We calculated the minimum direct gaps of 14 crystals that contain scandium using PBE+rVV10L as implemented in VASP 6.6.1, and the results are collected in the following table. Structural relaxation preceded these calculations and was done with PBE. Unlike the other columns, the mean atomic mass was obtained from the formula rather than from the calculations.

```
crystal        structure  mean atomic mass (u)  minimum direct gap (eV)
ScAuGe      half-Heusler                   105                      0.6
Sc2GeTe4           I-4m2                    96                      0.2
Y6ScInN8            P2/m                    50                      0.5
ScGaIn2N4           Cmmm                    50                      0.5
Sr2ScTaO6           Pmm2                    50                      1.6
YScInN3             Imm2                    48                      1.5
ScGa2InN4            R3m                    44                      1.5
Sc3In2N5            R-3m                    43                      1.8
YScGa2N4             R3m                    41                      1.1
ScNbO4              Cmmm                    34                      2.1
ScAlGa2N4            R3m                    33                      2.0
ScGaO3                Cm                    33                      2.8
Sc2Al3InN6          Amm2                    31                      0.9
ScAlO3               R32                    24                      4.4
```

In general, a larger minimum direct gap goes along with a lower mean atomic mass in this set. For Sc3In2N5 and Sc2Al3InN6 the tendency does not hold. With 1.8 eV, the minimum direct gap of Sc3In2N5 is larger than the 0.9 eV of Sc2Al3InN6, yet its mean atomic mass, 43 u, is higher than 31 u. A mean minimum direct gap of 2.7 eV is found for the 4 crystals that contain oxygen, against 1.1 eV for the remaining crystals.